# Young's modulus and lattice parameter c of crystals with the wurtzite structure

The table lists the Young's modulus and lattice parameter c of 13 crystals with the wurtzite structure, calculated with SevenNet-0 in SevenNet.

| crystal | Young's modulus (GPa) | c (Å) |
|---|---|---|
| GeSn | 32.71 | 7.171 |
| InSb | 34.43 | 7.711 |
| InAs | 42.90 | 7.158 |
| BeTe | 46.48 | 6.596 |
| InP | 76.15 | 6.856 |
| AlAs | 87.03 | 6.666 |
| BeSe | 94.83 | 6.043 |
| NbN | 112.80 | 6.142 |
| MgO | 115.12 | 5.176 |
| WN | 117.32 | 6.461 |
| InN | 125.96 | 5.804 |
| BeS | 127.92 | 5.632 |
| AlN | 259.38 | 5.015 |

- Of all crystals listed, AlN has the highest Young's modulus (259.38 GPa), while GeSn has the lowest Young's modulus (32.71 GPa).
- A higher Young's modulus generally goes with a smaller lattice parameter c, although not in every case.
- A departure from this pattern appears for WN and BeSe. The Young's modulus is higher for WN (117.32 GPa) than for BeSe (94.83 GPa), yet the lattice parameter c is larger for WN (6.461 Å) than for BeSe (6.043 Å).